### Calculated band gap, density and mean nearest-neighbour distance for a set of crystals that contain lanthanum

The following table reports calculated values of the band gap, density and mean nearest-neighbour distance for 7 crystals that contain lanthanum, obtained at the r2SCAN+D3(BJ)-ATM level in the unnamed code.

| crystal | structure | band gap (eV) | density (g/cm³) | mean nearest-neighbour distance (Å) |
|---|---|---|---|---|
| LaAuGe | P6_3mc | 0.00 | 9.6 | 2.80 |
| LaRu4P12 | Im-3 | 0.00 | 5.8 | 2.35 |
| LaTiO3 | Pnma | 0.00 | 6.4 | 2.09 |
| La4SeS3 | Pm-3m | 0.00 | 5.8 | 2.96 |
| LaNbO4 | P-4m2 | 1.75 | 6.5 | 2.15 |
| Sr2LaNbO6 | Fm-3m | 3.64 | 5.3 | 2.22 |
| LaLuO3 | Pnma | 4.65 | 8.3 | 2.23 |

Knowing the band gap of a crystal in this set says little about its density, since the two vary without any evident pattern. Of the crystals in the table, LaAuGe has the highest density, at 9.6 g/cm³, while Sr2LaNbO6 has the lowest, at 5.3 g/cm³.